Calculated substitution energy and maximum gap near the Fermi level of point defects in crystals that contain nitrogen

I calculated substitution energy and maximum gap near the Fermi level for 8 point defects in crystals that contain nitrogen with PBE, using Quantum ESPRESSO. The results are collected in the table below.

\begin{tabular}{lrrrr}
\hline
crystal & crystal structure & defect & substitution energy (eV) & max. gap near the Fermi level (eV) \\
\hline
ScAlN2 & C2/m & Ge-doped, cell of 24 atoms & 3.8 & 0.93 \\
Al3InN4 & P3m1 & Zn-doped, cell of 32 atoms & 0.3 & 1.61 \\
GaN & wurtzite & Mn-doped, cell of 36 atoms & 1.6 & 0.70 \\
Ge2SiN4 & I-42d & S-doped, cell of 28 atoms & 3.1 & 1.28 \\
KAuC2N2 & R-3 & Na-doped, cell of 36 atoms & 0.4 & 2.73 \\
YScInN3 & P3m1 & Sr-doped, cell of 24 atoms & 3.6 & 1.28 \\
InAlN2 & Cm & Pb-doped, cell of 36 atoms & 5.1 & 0.63 \\
Ge3N4 & P6\_3/m & O-doped, cell of 28 atoms & -0.6 & 1.32 \\
\hline
\end{tabular}

In most cases a higher substitution energy goes along with a smaller maximum gap near the Fermi level. Na-doped KAuC2N2 and O-doped Ge3N4 are an exception. Na-doped KAuC2N2 has the higher substitution energy (0.4 eV against -0.6 eV). Yet its maximum gap near the Fermi level is larger, at 2.73 eV against 1.32 eV. I find the largest maximum gap near the Fermi level for Na-doped KAuC2N2 (2.73 eV) and the smallest for Pb-doped InAlN2 (0.63 eV).

Defect energies are for neutral defects, with atoms exchanged with the pure elements.